## Calculated mean nearest-neighbour distance and band gap of crystals with the zinc-blende structure

The table covers 10 crystals with the zinc-blende structure. Its columns give the mean nearest-neighbour distance and band gap, as calculated with BEEF-vdW in VASP. The mean atomic mass was not computed in the calculations. It is derived from the formula.

| crystal | mean nearest-neighbour distance (Å) | band gap (eV) | mean atomic mass (u) |
|---|---|---|---|
| CoN | 1.850 | 0.0 | 36.47 |
| NiN | 1.886 | 0.0 | 36.35 |
| GaN | 1.976 | 1.6 | 41.87 |
| GaP | 2.389 | 1.6 | 50.35 |
| SiGe | 2.429 | 0.8 | 50.36 |
| BeTe | 2.463 | 2.2 | 68.31 |
| TaGe | 2.543 | 0.0 | 126.79 |
| InP | 2.590 | 0.4 | 72.90 |
| InAs | 2.699 | 0.0 | 94.87 |
| CaTe | 3.096 | 3.1 | 83.84 |

CaTe has the largest mean nearest-neighbour distance in the table (3.096 Å). The smallest belongs to CoN (1.850 Å). Most crystals with a larger mean nearest-neighbour distance also show a higher mean atomic mass. CaTe goes against this tendency when set beside TaGe. Its mean nearest-neighbour distance is larger (3.096 Å against 2.543 Å). Its mean atomic mass is lower (83.84 u against 126.79 u).